# Notes on volume per atom and band gap of crystals that contain fluorine

I used the unnamed code with PBEsol to calculate the volume per atom and band gap of the 8 crystals that contain fluorine in this table. The mean atomic mass needs no calculation beyond the formula itself.

\begin{tabular}{lrrrr}
\hline
crystal & structure & volume per atom (Å³) & mean atomic mass (u) & band gap (eV) \\
\hline
K2IrF6 & P-3m1 & 14.787 & 42.7 & 0.0 \\
SrCuSeF & P4/nmm & 17.557 & 62.3 & 1.3 \\
ZnHgF3 & R-3c & 13.236 & 64.6 & 0.0 \\
AgF & rock salt & 14.596 & 63.4 & 0.0 \\
Sr2Ti2As2OF2 & I4/mmm & 17.231 & 52.8 & 0.0 \\
ZrNbF6 & Fm-3m & 17.660 & 37.3 & 0.0 \\
Cs2InTlF6 & Fm-3m & 20.917 & 69.9 & 3.9 \\
MgCuH3F & Amm2 & 9.880 & 18.3 & 0.0 \\
\hline
\end{tabular}

Of all entries, Cs2InTlF6 comes out with the largest volume per atom (20.917 Å³). The smallest volume per atom is that of MgCuH3F, at 9.880 Å³. On the whole, the volume per atom is larger where the band gap is larger. SrCuSeF and ZrNbF6 go against this. SrCuSeF has the larger band gap of the two, 1.3 eV compared with 0.0 eV, but its volume per atom, 17.557 Å³, is smaller than the 17.660 Å³ of ZrNbF6.